## Calculated electron affinity, minimum direct gap and ionisation energy for films with (100) faces that contain oxygen

This update covers 9 films with (100) faces that contain oxygen, with the electron affinity, minimum direct gap and ionisation energy of each calculated with PBEsol in SIESTA. For the geometry, we relied on structures relaxed earlier with PBE.

```json
[
  {"crystal": "ZnSnO3(100)", "crystal structure": "C2/m", "film": "19.0 Å", "electron affinity (eV)": 5.7, "minimum direct gap (eV)": 0.498, "ionisation energy (eV)": 6.10},
  {"crystal": "SiGeO4(100)", "crystal structure": "P2_1", "film": "13.2 Å", "electron affinity (eV)": 5.7, "minimum direct gap (eV)": 0.977, "ionisation energy (eV)": 6.69},
  {"crystal": "Ga2O3(100)", "crystal structure": "C2/m", "film": "6.1 Å", "electron affinity (eV)": 5.2, "minimum direct gap (eV)": 1.921, "ionisation energy (eV)": 7.10},
  {"crystal": "TaNbO5(100)", "crystal structure": "Pmn2_1", "film": "9.6 Å", "electron affinity (eV)": 4.1, "minimum direct gap (eV)": 2.033, "ionisation energy (eV)": 6.04},
  {"crystal": "ZrTiO4(100)", "crystal structure": "C2/m", "film": "10.3 Å", "electron affinity (eV)": 3.9, "minimum direct gap (eV)": 2.038, "ionisation energy (eV)": 5.85},
  {"crystal": "SrCaTi2O6(100)", "crystal structure": "I-42m", "film": "8.2 Å", "electron affinity (eV)": 3.5, "minimum direct gap (eV)": 2.377, "ionisation energy (eV)": 5.88},
  {"crystal": "ZrHfO4(100)", "crystal structure": "Pmmn", "film": "5.4 Å", "electron affinity (eV)": 2.1, "minimum direct gap (eV)": 2.601, "ionisation energy (eV)": 4.72},
  {"crystal": "Sr2ZrTiO6(100)", "crystal structure": "I4/m", "film": "11.4 Å", "electron affinity (eV)": 2.9, "minimum direct gap (eV)": 2.900, "ionisation energy (eV)": 5.79},
  {"crystal": "MgNb2O6(100)", "crystal structure": "P-42_1m", "film": "4.8 Å", "electron affinity (eV)": 4.1, "minimum direct gap (eV)": 3.911, "ionisation energy (eV)": 8.03}
]
```

Of the crystals in the table, MgNb2O6(100) has the highest ionisation energy, at 8.03 eV, and ZrHfO4(100) the lowest, at 4.72 eV. Where the electron affinity is larger, the ionisation energy is usually higher too. A case that breaks the pattern is ZnSnO3(100) next to MgNb2O6(100). Its electron affinity is larger, 5.7 eV compared with 4.1 eV, and still its ionisation energy is lower, 6.10 eV compared with 8.03 eV. Averaged over the 3 crystals that contain zirconium, the ionisation energy is 5.45 eV. The other crystals average 6.64 eV.